For 12 crystals of two elements, the band gaps were calculated with G0W0@PBEsol in VASP 6.6.1 and collected in the table below. The crystal structures had been relaxed with PBE before these calculations. The mean atomic mass was worked out from the formula and was not part of the computed results.

\begin{tabular}{lrr}
\hline
crystal & mean atomic mass (u) & band gap (eV) \\
\hline
RuAs2 (Pnnm) & 83.6 & 0.75 \\
HfO2 (I4\_1/amd) & 70.2 & 6.39 \\
FeAs2 (Pnnm) & 68.6 & 0.42 \\
SiGe (R-3m) & 50.4 & 0.90 \\
InF3 (ReO3 type) & 43.0 & 7.09 \\
Si7Ge (P-43m) & 33.7 & 0.88 \\
Si11Ge (Cm) & 31.8 & 1.03 \\
TiO2 (I4\_1/amd) & 26.6 & 3.62 \\
CaF2 (fluorite) & 26.0 & 10.45 \\
CaF2 (rutile) & 26.0 & 10.32 \\
AlF3 (R-3c) & 21.0 & 12.24 \\
BeF2 (P3\_121) & 15.7 & 12.82 \\
\hline
\end{tabular}

In most pairs of crystals, the one with the higher mean atomic mass had the smaller band gap. Not every pair followed it. HfO2 had a higher mean atomic mass than Si7Ge (70.2 u against 33.7 u), but a band gap of 6.39 eV, which was larger than the 0.88 eV of Si7Ge. Likewise, InF3 had a higher mean atomic mass than Si11Ge, 43.0 u compared with 31.8 u. Its band gap, at 7.09 eV, was nevertheless larger than the 1.03 eV recorded for Si11Ge. The band gap ranged from 0.42 eV for FeAs2 to 12.82 eV for BeF2. The 5 crystals that contain fluorine had a mean band gap of 10.58 eV, the others one of 2.00 eV.